Crystals that contain copper and their computed bulk modulus, minimum optical phonon frequency and Young's modulus

I calculated the bulk modulus, minimum optical phonon frequency and Young's modulus of 13 crystals that contain copper with SevenNet-0, using SevenNet, and put the results in the table below. The mean atomic mass column comes straight from the chemical formula, not from the calculations.

| crystal | mean atomic mass (u) | bulk modulus (GPa) | min. optical phonon at Γ (cm⁻¹) | Young's modulus (GPa) |
|---|---|---|---|---|
| Co5Cu3 (Fmm2) | 60.7 | 150 | 103 | 134 |
| ScInCu2O4 (P312) | 43.9 | 129 | 34 | 89 |
| Zn2CuO3 (P6_3mc) | 40.4 | 127 | 40 | 79 |
| Al3NiCu (P3m1) | 40.6 | 127 | 110 | 95 |
| Cu7Ir (P-6m2) | 79.6 | 126 | -61 | 78 |
| Nb2Cu3Ag (P3m1) | 80.7 | 113 | 44 | 43 |
| Mg2Cu3O5 (I-4m2) | 31.9 | 105 | 62 | 55 |
| LaYCu2O4 (C2/m) | 52.4 | 104 | 76 | 71 |
| Cu5Pb2O6 (P-31m) | 63.7 | 96 | 44 | 31 |
| Cu3Ag3Sn2 (Pm) | 94.0 | 91 | 45 | 42 |
| MgCuBi (half-Heusler) | 98.9 | 58 | 117 | 44 |
| In2CuPSe2 (I-4m2) | 80.4 | 53 | 48 | 56 |
| Ba2SrCaCu4Bi4 (C2/m) | 124.4 | 38 | 24 | 38 |

I see a tendency for a higher Young's modulus to come with a higher bulk modulus, with a few entries that don't follow it. I'd point to In2CuPSe2 and Nb2Cu3Ag as one exception. The Young's modulus is 56 GPa for In2CuPSe2 and 43 GPa for Nb2Cu3Ag, while the bulk modulus is 53 GPa for In2CuPSe2 and 113 GPa for Nb2Cu3Ag, so the bulk modulus of In2CuPSe2 is lower despite its higher Young's modulus. With a Young's modulus of 55 GPa for Mg2Cu3O5 and 56 GPa for In2CuPSe2, the two are close, yet the bulk modulus comes out at 105 GPa and 53 GPa. I get the highest Young's modulus for Co5Cu3, 134 GPa, and the lowest Young's modulus for Cu5Pb2O6, 31 GPa.

Some frequencies in the table are negative. This is the usual way of writing imaginary frequencies, and their presence means the structure is not stable as given.